## Films that contain cobalt: calculated surface energy and mean nearest-neighbour distance

Here you find 17 films that contain cobalt with their surface energy and mean nearest-neighbour distance, each calculated with MEAM in LAMMPS 22 Jul 2025.

| crystal | crystal structure | film | surface energy (J/m²) | mean nearest-neighbour distance (Å) |
|---|---|---|---|---|
| Fe2Co3(001) | I4/mmm | 21.2 Å | 2.744 | 2.4467 |
| CoPt(110) | P4/mmm | 11.3 Å | 2.384 | 2.6159 |
| Fe4CoNi2(0001) | R-3m | 17.2 Å | 2.377 | 2.4236 |
| Co6Pd(100) | C2/m | 11.8 Å | 2.329 | 2.4629 |
| MnFe2Co2(001) | C2/m | 13.6 Å | 2.181 | 2.4079 |
| MnFe2Co(010) | Imm2 | 4.0 Å | 2.047 | 2.4558 |
| Co2Pd(10-10) | CdI2 type | 9.1 Å | 2.006 | 2.4882 |
| Fe2CoNi3(100) | C2 | 4.1 Å | 1.876 | 2.4303 |
| FeCoNi(100) | C2/m | 18.1 Å | 1.830 | 2.4787 |
| FeCoNi2(110) | Pmm2 | 4.1 Å | 1.802 | 2.4298 |
| MnCo3(110) | Pmmm | 8.1 Å | 1.736 | 2.4540 |
| CoCu(11-20) | R-3m | 8.6 Å | 1.694 | 2.4470 |
| MnCo2Ni(110) | Pmm2 | 6.1 Å | 1.646 | 2.4559 |
| Al2Co(11-20) | P-3m1 | 6.9 Å | 1.532 | 2.3828 |
| Al3CoNi2(010) | P2_1/m | 8.0 Å | 1.457 | 2.4333 |
| CoCu2(001) | I4/mmm | 22.5 Å | 1.394 | 2.5225 |
| Al6Co(010) | Immm | 7.5 Å | 1.066 | 2.5538 |

The mean nearest-neighbour distance ranges from 2.3828 Å for Al2Co(11-20) up to 2.6159 Å for CoPt(110). The mean nearest-neighbour distance and the surface energy show no clear relation in this table. The mean nearest-neighbour distance is 2.4629 Å for Co6Pd(100) and 2.4559 Å for MnCo2Ni(110), almost equal. The surface energy, however, is 2.329 J/m² for Co6Pd(100) and 1.646 J/m² for MnCo2Ni(110).